A computational survey of Debye temperature and band gap in crystals that contain tellurium

Here I report calculated Debye temperature and band gap for 12 crystals that contain tellurium. All values come from LDA calculations carried out in CP2K.

| crystal | structure | elastic Debye temperature (K) | band gap (eV) |
|---|---|---|---|
| Zn5TeSe2S2 | I-4m2 | 296 | 1.1 |
| Co2NiTe4 | spinel | 287 | 0.0 |
| Hg4TeSe3 | Pmm2 | 144 | 0.0 |
| Zn4Te3Se | P-43m | 244 | 1.1 |
| MgZnTe2 | R3m | 207 | 1.3 |
| ZnSnTeSe | Pm | 185 | 0.0 |
| Cd4TeSeS2 | Pm | 196 | 0.3 |
| ZnCdTe2 | R3m | 194 | 0.8 |
| ZnCdTe2 | P3m1 | 192 | 0.8 |
| Cd4TeSeS2 | P3m1 | 188 | 0.0 |
| GaTe | rock salt | 226 | 0.0 |
| Ga4TeSeS2 | Pm | 173 | 1.2 |

In terms of Debye temperature, Zn5TeSe2S2 (296 K) and Hg4TeSe3 (144 K) mark the two ends of the set. Sorting the crystals by band gap reveals no clear pattern in the Debye temperature. As is usual for LDA, the band gaps reported here are likely smaller than the measured values.